**Table of bulk modulus and lattice parameter a for crystals of the CsCl type**

The table below lists the bulk modulus and lattice parameter a of 9 crystals of the CsCl type, calculated with PET-OMAD-S in UPET.

\begin{tabular}{lrr}
\hline
crystal & bulk modulus (GPa) & a (Å) \\
\hline
ReW & 329.1 & 3.1184 \\
AlCo & 180.0 & 2.8221 \\
BaCd & 23.2 & 4.1520 \\
ReMo & 310.0 & 3.1067 \\
MgZr & 69.4 & 3.4821 \\
LiMg & 25.2 & 3.4084 \\
CdAg & 90.0 & 3.3082 \\
HfRu & 196.4 & 3.2067 \\
ZnCu & 122.6 & 2.9091 \\
\hline
\end{tabular}

The highest bulk modulus in the table belongs to ReW, with 329.1 GPa. The lowest belongs to BaCd, with 23.2 GPa. In general, the larger the lattice parameter a, the lower the bulk modulus, although the trend is not strict. The trend does not hold for every pair. ReW has the larger lattice parameter a (3.1184 Å against 2.8221 Å), yet its bulk modulus is higher than that of AlCo (329.1 GPa against 180.0 GPa).